Using UPET with PET-OMAD-S, we obtained the volume per atom, density and formation energy of 16 crystals of space group Amm2, listed below. The mean atomic mass is not a calculated result but follows directly from the formula.

```
crystal        volume per atom (Å³)  density (g/cm³)  formation energy (eV/atom)  mean atomic mass (u)
Ta3Nb2N5                     10.654            12.45                       -1.36                    80
In4As3N                      24.654             5.88                       -0.01                    87
In2AgAuSn                    21.573            10.06                       -0.02                   131
Ta2Nb3N5                     10.662            11.07                       -1.36                    71
Ti4TaNbRu6                   14.608            10.15                       -0.59                    89
Ca2SnSb                      28.755             4.63                       -0.76                    80
Ge3Sn3Te2Se3S                25.399             5.98                       -0.26                    92
W3Mo3B2P2                    12.599            12.16                       -0.30                    92
Hg4TeSe2S                    29.355             7.92                       -0.16                   140
LaHfPt2                      21.254            13.82                       -0.97                   177
ZrTi7N4                      12.490             5.34                       -1.47                    40
TaCuS3                       17.042             6.64                       -0.52                    68
MoPN3                        13.257             4.23                       -0.40                    34
Al2In2As3N                   21.719             4.99                       -0.25                    65
Ta3CN2                       11.471            14.06                       -0.98                    97
HfTi3Si8                     14.433             5.24                       -0.66                    46
```

The volume per atom ranges from 10.654 Å³ for Ta3Nb2N5 to 29.355 Å³ for Hg4TeSe2S. The formation energy and the volume per atom broadly rise together: where the formation energy is higher, the volume per atom is mostly larger. Compare W3Mo3B2P2 and Ca2SnSb: the formation energy is higher for W3Mo3B2P2 (-0.30 eV/atom against -0.76 eV/atom), while the volume per atom of W3Mo3B2P2 is smaller (12.599 Å³ against 28.755 Å³). The 3 crystals that contain tin have a mean volume per atom of 25.242 Å³, compared with 16.477 Å³ for the rest.